**Crystals of space group R3m that contain nitrogen: formation energy and effective hole mass**

The following values of the formation energy and effective hole mass refer to 10 crystals of space group R3m that contain nitrogen and were obtained from PBEsol calculations performed with VASP.

| crystal | formation energy (eV/atom) | hole mass (mₑ) |
|---|---|---|
| Sc2Al2GaN5 | −1.32 | 0.72 |
| Sc2B3N5 | −0.86 | 0.76 |
| YSc3InN5 | −1.56 | 0.40 |
| Sc2AlGa2N5 | −1.13 | 0.67 |
| Ga5B2N7 | −0.54 | 0.49 |
| Al3Ga2N5 | −1.14 | 0.56 |
| Sc2AlIn2N5 | −0.99 | 0.56 |
| YSc3In3N7 | −1.07 | 0.41 |
| Al2GaIn2N5 | −0.64 | 0.44 |
| NaAsNF | −0.94 | 1.25 |

The highest formation energy in the table belongs to Ga5B2N7 (−0.54 eV/atom), the lowest to YSc3InN5 (−1.56 eV/atom). For this set of crystals, knowing the effective hole mass gives little indication of the formation energy. A mean formation energy of −1.16 eV/atom is found for the 6 entries that contain scandium, compared with −0.81 eV/atom for the rest of the table.